Ionisation energy and minimum direct gap for sheets that contain tin

The values in the table are not measured but calculated: ionisation energy and minimum direct gap for 11 sheets that contain tin, obtained with r2SCAN+rVV10 in VASP. A relaxation with r2SCAN+D3(BJ) preceded these calculations and provided the crystal structures.

\begin{tabular}{lrrr}
\hline
crystal & form & ionisation energy (eV) & minimum direct gap (eV) \\
\hline
ZrSn3S8 & 2 layers & 7.0 & 1.45 \\
GeSnSe4 & 2 layers & 6.1 & 0.62 \\
Hf2Sn2Se5S3 & single layer & 6.4 & 1.64 \\
SnF4 & 4 layers & 11.3 & 4.39 \\
ZrSnS4 & 3 layers & 6.9 & 1.23 \\
HfSnS4 & single layer & 6.9 & 1.42 \\
Zr2HfSnS8 & 2 layers & 6.8 & 1.56 \\
HfSnSe2S2 & single layer & 6.5 & 1.27 \\
PtSn2S6 & single layer & 6.6 & 2.22 \\
Pt2SnS6 & single layer & 6.4 & 2.11 \\
SnO & single layer & 5.8 & 3.59 \\
\hline
\end{tabular}

The ionisation energy does not follow the minimum direct gap in any clear way for these crystals. If we separate the 8 crystals that contain sulfur from the rest, the mean minimum direct gap is 1.61 eV for the first group and 2.87 eV for the second.